Table of shear modulus, lattice parameter a and elastic constant C44 for crystals with the cubic Laves structure

The table lists 12 crystals with the cubic Laves structure with their shear modulus, lattice parameter a and elastic constant C44. All values were calculated with MACE-MPA-0 in MACE.

| crystal | shear modulus (GPa) | a (Å) | C44 (GPa) |
|---|---|---|---|
| CsHg2 | 2.84 | 9.77 | 3 |
| CsZn2 | 5.47 | 9.06 | 4 |
| CaAl2 | 41.02 | 7.98 | 42 |
| YAl2 | 55.03 | 7.88 | 52 |
| LiAg2 | 21.40 | 7.87 | 30 |
| ErAl2 | 59.45 | 7.83 | 57 |
| ThPt2 | 39.98 | 7.83 | 52 |
| ScAl2 | 69.43 | 7.60 | 68 |
| V2Mo | 73.30 | 6.98 | 84 |
| ZrCo2 | 44.36 | 6.93 | 51 |
| TiNi2 | 80.18 | 6.73 | 101 |
| Co2Mo | 91.62 | 6.61 | 95 |

Of all crystals here, Co2Mo has the highest shear modulus. Its value is 91.62 GPa. The lowest shear modulus belongs to CsHg2, with 2.84 GPa. The table shows a trend. When the elastic constant C44 is higher, the shear modulus is mostly higher too. Compare ThPt2 and ZrCo2: elastic constant C44 52 GPa and 51 GPa, shear modulus 39.98 GPa and 44.36 GPa. Here the crystal with the higher elastic constant C44 has the lower shear modulus, against the trend.